A look at the maximum zone-centre phonon frequency without LO shift and lattice parameter a of crystals with the rock-salt structure

What follows is a table of maximum zone-centre phonon frequency without LO shift and lattice parameter a for 10 crystals with the rock-salt structure, all of it calculated with PET-OMat-S in UPET 0.3.1.

\begin{tabular}{lrr}
\hline
crystal & max. phonon at Γ, no LO shift (cm⁻¹) & a (Å) \\
\hline
CeO & 373.6 & 4.9739 \\
MoC & 359.5 & 4.3674 \\
CdO & 231.5 & 4.7845 \\
NaF & 225.9 & 4.6946 \\
GeC & 201.4 & 4.3807 \\
NdSe & 176.9 & 5.9808 \\
KF & 168.2 & 5.4215 \\
TmAs & 151.7 & 5.7483 \\
InP & 130.8 & 5.5371 \\
RbCl & 101.0 & 6.7026 \\
\hline
\end{tabular}

As a rule of thumb, the maximum zone-centre phonon frequency without LO shift and the lattice parameter a pull in opposite directions here: where the maximum zone-centre phonon frequency without LO shift is higher, the lattice parameter a tends to be smaller. The rule does not hold for CeO compared with GeC. Its maximum zone-centre phonon frequency without LO shift is higher (373.6 cm⁻¹ versus 201.4 cm⁻¹), but its lattice parameter a is larger (4.9739 Å versus 4.3807 Å). RbCl has the largest lattice parameter a here (6.7026 Å), while MoC sits at the other end with 4.3674 Å.